## Computed density, volume per atom, effective hole mass and effective electron mass for crystals of space group R3m

Each row is one of 14 crystals of space group R3m, and the columns give its density, volume per atom, effective hole mass and effective electron mass as calculated with r2SCAN+rVV10 using the unnamed code.

| crystal | density (g/cm³) | volume per atom (Å³) | hole mass (mₑ) | electron mass (mₑ) |
|---|---|---|---|---|
| BiSbTe3 | 7.0 | 33.905 | 0.131 | 0.118 |
| Y2ScGaN4 | 5.8 | 12.397 | 0.600 | 0.327 |
| ZnInAsTe | 5.6 | 28.183 | 0.402 | 0.053 |
| In4Se3S | 5.3 | 28.656 | 0.230 | 0.124 |
| Sc3AlInN5 | 5.3 | 10.948 | 0.626 | 0.494 |
| ZnSiN2 | 4.9 | 10.386 | 0.678 | 0.253 |
| Sc2TeSe2 | 4.8 | 25.783 | 0.479 | 0.507 |
| Si6PbC7 | 4.8 | 11.292 | 0.627 | 0.381 |
| YSc3AlN5 | 4.7 | 11.325 | 0.405 | 0.277 |
| ZnBe3Se3S | 4.3 | 17.623 | 0.410 | 0.393 |
| Be4CdSe2S3 | 3.9 | 17.333 | 0.691 | 0.540 |
| Al3GaInP5 | 3.3 | 21.334 | 0.359 | 0.352 |
| Al5As3P2 | 3.2 | 21.784 | 0.317 | 0.316 |
| Mg4CdSe2S3 | 3.2 | 24.364 | 0.669 | 0.253 |

Among these crystals, ZnSiN2 has the smallest volume per atom (10.386 Å³) and BiSbTe3 the largest (33.905 Å³). Where the volume per atom is larger, the effective hole mass is usually smaller. One pair that goes against it is Mg4CdSe2S3 (volume per atom 24.364 Å³, effective hole mass 0.669 mₑ) and YSc3AlN5 (volume per atom 11.325 Å³, effective hole mass 0.405 mₑ). Mg4CdSe2S3 has the larger volume per atom, yet its effective hole mass is larger. Be4CdSe2S3 and Sc3AlInN5 also break the trend. Of the two, Be4CdSe2S3 has the larger volume per atom, 17.333 Å³ compared with 10.948 Å³, yet its effective hole mass, 0.691 mₑ, is larger than that of Sc3AlInN5, 0.626 mₑ. A similar volume per atom does not mean a similar effective hole mass. ZnBe3Se3S and Be4CdSe2S3 have a volume per atom of 17.623 Å³ and 17.333 Å³, but an effective hole mass of 0.410 mₑ and 0.691 mₑ. Averaged over the 3 crystals that contain tellurium, the volume per atom is 29.290 Å³. The remaining crystals average 17.040 Å³.